I ran PBE+D3(BJ) calculations in VASP 6.6.1 for 11 crystals that contain chlorine, and the table gives the density, formation energy and band gap that came out of them. The mean atomic mass is given by the formula and does not depend on the calculations.

```
crystal	density (g/cm³)	mean atomic mass (u)	formation energy (eV/atom)	band gap (eV)
YCl3 (C2/m)	2.71	49	-2.4163	4.5
TiBrCl3 (P1)	3.00	47	-1.5873	2.0
Ti2I3Cl3 (Pm)	4.10	73	-1.3954	0.0
Rb2CaH2Cl2 (P4/mmm)	2.42	41	-1.3440	3.7
CdCl2 (R-3m)	4.06	61	-1.1846	3.4
NbSbCl8 (Cmmm)	3.08	50	-1.0308	0.8
VInP2Cl2 (Cm)	3.51	50	-0.4346	0.0
NbSbP2Cl2 (P3m1)	4.50	58	-0.3110	0.0
In2NCl (R3m)	5.19	70	-0.1636	0.6
InAuAsCl (P3m1)	6.01	106	-0.1176	0.0
As2PCl (P3m1)	4.40	54	-0.0537	0.0
```

The 3 crystals that contain phosphorus have a mean band gap of 0.0 eV, the others one of 1.9 eV. On the whole, the density is lower where the band gap is larger, though not in every case. Compare In2NCl with Ti2I3Cl3. Although In2NCl has the larger band gap, 0.6 eV against 0.0 eV, its density of 5.19 g/cm³ is higher than that of Ti2I3Cl3, 4.10 g/cm³.